This table collects calculated net spin moment per atom and density of states near the Fermi level for 9 films with (001) faces. The method throughout is PBEsol, and the program is FLEUR MaX-R8.1. The crystal structures were relaxed beforehand with PBE, a different method from the one used for the values here.

```
crystal	crystal structure	film	net moment per atom (μB)	DOS within 0.2 eV of the Fermi level (states/eV per atom)
Cu2Pd5(001)	–	14 Å, Cu at the surface	0.0	1.527
Sr2VO4(001)	I4/mmm	19.2 Å	0.1	0.359
Ni(001)	fcc	8.8 Å	0.7	1.754
FeB(001)	Cmcm	10.3 Å	0.7	0.775
FeMo2(001)	–	13 Å, Mo at the surface	0.7	0.906
Fe2Ni(001)	I4/mmm	22.2 Å	2.0	0.892
Fe2Co3(001)	I4/mmm	14.2 Å	2.1	0.704
Mn2Fe3(001)	–	7 Å, Mn at the surface	2.5	1.069
Fe(001)	bcc	5.7 Å	2.7	1.421
```

The density of states near the Fermi level does not follow the net spin moment per atom in any clear way across the crystals listed. Of the crystals listed, 6 contain iron. Their mean net spin moment per atom is 1.8 μB, while that of the others is 0.3 μB. Among these crystals the net spin moment per atom is largest for Fe(001) and smallest for Cu2Pd5(001), with values of 2.7 μB and 0.0 μB.